## Crystals of three elements: effective hole mass, minimum optical phonon frequency, minimum direct gap and mean nearest-neighbour distance

The effective hole mass, minimum optical phonon frequency, minimum direct gap and mean nearest-neighbour distance given here for 8 crystals of three elements are calculated values (r2SCAN+D4, the unnamed code).

```
crystal,hole mass (mₑ),min. optical phonon at Γ (cm⁻¹),minimum direct gap (eV),mean nearest-neighbour distance (Å)
LiH2N (I-4),4.07,120.09,4.143,1.281
Al4AsP3 (Amm2),0.33,91.80,1.777,2.375
In3AsP2 (I-4m2),0.13,56.82,0.739,2.569
AlAuS2 (P6_3/mmc),0.63,33.09,2.202,2.321
In2SeS (P-3m1),0.30,18.04,1.061,2.585
SrCd2O3 (Immm),1.09,-126.59,1.160,2.279
LiAlS2 (P6_3/mmc),0.84,-162.34,2.841,2.286
B2PN (P-6m2),0.12,-202.76,0.562,1.679
```

Among the listed crystals, the minimum direct gap is largest for LiH2N (4.143 eV) and smallest for B2PN (0.562 eV). For most pairs of crystals in the table, the one with the larger effective hole mass also has the larger minimum direct gap.

Although the effective hole mass of SrCd2O3 (1.09 mₑ) is larger than that of AlAuS2 (0.63 mₑ), the minimum direct gap of SrCd2O3 (1.160 eV) is smaller than that of AlAuS2 (2.202 eV). The 3 crystals that contain phosphorus have a mean minimum direct gap of 1.026 eV, compared with 2.281 eV for the others.

Negative frequencies in the table denote imaginary modes. Their presence indicates that the structure is not stable in this form.